All values in the table below are results of calculations with PBEsol in the unnamed code. They give the elastic constant C44, bulk modulus, Poisson's ratio and elastic constant C13 of 14 crystals of space group R-3m that contain nitrogen.

<table>
<tr><th>crystal</th><th>C44 (GPa)</th><th>bulk modulus (GPa)</th><th>Poisson's ratio</th><th>C13 (GPa)</th></tr>
<tr><td>MgGeN2</td><td>131.22</td><td>197.6</td><td>0.1925</td><td>53.7</td></tr>
<tr><td>Al4InN5</td><td>157.23</td><td>241.6</td><td>0.2044</td><td>76.4</td></tr>
<tr><td>MgZn3C4N8</td><td>8.31</td><td>117.4</td><td>0.3797</td><td>79.4</td></tr>
<tr><td>Ge5SnN8</td><td>137.25</td><td>217.6</td><td>0.2188</td><td>87.4</td></tr>
<tr><td>Y4InN5</td><td>95.87</td><td>171.7</td><td>0.2426</td><td>90.6</td></tr>
<tr><td>Si3Ge3N8</td><td>184.09</td><td>272.6</td><td>0.1945</td><td>91.8</td></tr>
<tr><td>GaIn4N5</td><td>98.79</td><td>185.5</td><td>0.2967</td><td>96.3</td></tr>
<tr><td>YSc4N5</td><td>152.76</td><td>201.2</td><td>0.1972</td><td>97.2</td></tr>
<tr><td>Sc4InN5</td><td>121.06</td><td>206.9</td><td>0.2247</td><td>100.8</td></tr>
<tr><td>Si5PbN8</td><td>178.13</td><td>251.5</td><td>0.2004</td><td>101.3</td></tr>
<tr><td>Sc2AlInN4</td><td>107.06</td><td>212.9</td><td>0.2561</td><td>102.3</td></tr>
<tr><td>HfSi5N8</td><td>178.89</td><td>266.2</td><td>0.2118</td><td>118.0</td></tr>
<tr><td>Zr3Ge3N8</td><td>62.93</td><td>205.7</td><td>0.3357</td><td>135.3</td></tr>
<tr><td>NbAuN2</td><td>26.84</td><td>215.3</td><td>0.3525</td><td>143.4</td></tr>
</table>

The Poisson's ratio and the elastic constant C44 tend to move in opposite directions across the table. Of HfSi5N8 and MgGeN2, it is HfSi5N8 that has the higher Poisson's ratio (0.2118, against 0.1925 for MgGeN2). Its elastic constant C44, however, is higher: 178.89 GPa against 131.22 GPa. The 3 crystals that contain silicon have a mean Poisson's ratio of 0.2022. For the remaining crystals the mean is 0.2637. The Poisson's ratio ranges from 0.1925 for MgGeN2 to 0.3797 for MgZn3C4N8.